What you see in the table are the volume per atom and density of states near the Fermi level of 9 crystals that contain palladium, calculated with rev-vdW-DF2 using CP2K. Keep in mind that the mean atomic mass comes from the formula, not from the calculations.

```
crystal   structure  mean atomic mass (u)  volume per atom (Å³)  DOS within 0.2 eV of the Fermi level (states/eV per atom)
SrPd5        P6/mmm                 103.3                 18.80                                                       0.97
CdPd      CsCl type                 109.4                 17.44                                                       0.41
Li2InPd       F-43m                  58.8                 16.32                                                       0.38
NiPdGe2      P2_1/m                  77.6                 15.35                                                       0.36
Li2AlPd       F-43m                  36.8                 14.09                                                       0.37
ScGaPd2     Heusler                  81.9                 16.07                                                       0.49
Hf2ZnPd     Heusler                 132.2                 18.11                                                       1.25
BaPdAs        P-6m2                 106.2                 26.71                                                       0.67
SrPd2Si2     I4/mmm                  71.3                 18.65                                                       0.58
```

If you sort by density of states near the Fermi level, the volume per atom tends to climb along with it. It is a tendency, not a strict rule. One pair that breaks the pattern is Hf2ZnPd and BaPdAs. The density of states near the Fermi level of Hf2ZnPd is 1.25 states/eV per atom and that of BaPdAs is 0.67 states/eV per atom, yet the volume per atom of Hf2ZnPd, 18.11 Å³, is smaller than the 26.71 Å³ of BaPdAs. Of all the crystals here, Hf2ZnPd has the highest density of states near the Fermi level, at 1.25 states/eV per atom, and NiPdGe2 has the lowest, at 0.36 states/eV per atom.